The following table collects the formation energy and mean nearest-neighbour distance for 15 crystals of space group Imm2. Every entry comes from a calculation with PBEsol in VASP 6.6.1.

```
crystal       formation energy (eV/atom)  mean nearest-neighbour distance (Å)
LaAl2BiO6                        −2.8286                               1.9981
V4GeSnC4                          0.4555                               2.0048
Cd2ReC2                           1.1015                               2.1434
TiTaWC3                          −0.5599                               2.1628
In4Cu4Se7S                       −0.4176                               2.4119
Co3NiRh                           0.0486                               2.4179
Ga3Sb2P                          −0.1803                               2.4553
Ga3In2As5                        −0.2515                               2.4839
HfTaNb2Si8                       −0.4973                               2.5172
BaSr3S6                          −1.6644                               2.6145
Cd4HgSe5                         −0.4850                               2.6394
LaSc3Se6                         −1.6470                               2.6546
Ge2SnSeS2                        −0.3002                               2.6681
Cd2Hg3Te3Se2                     −0.2709                               2.7260
BiSbTe2Se                        −0.0509                               3.0320
```

Plotting formation energy against mean nearest-neighbour distance for this table would show a scatter without a clear trend. Among the crystals, 3 contain carbon. Their formation energy averages 0.3324 eV/atom, and that of the other crystals averages −0.7121 eV/atom. LaAl2BiO6 and V4GeSnC4 have almost equal mean nearest-neighbour distance, 1.9981 Å and 2.0048 Å. Their formation energy, however, is quite different, −2.8286 eV/atom for LaAl2BiO6 and 0.4555 eV/atom for V4GeSnC4.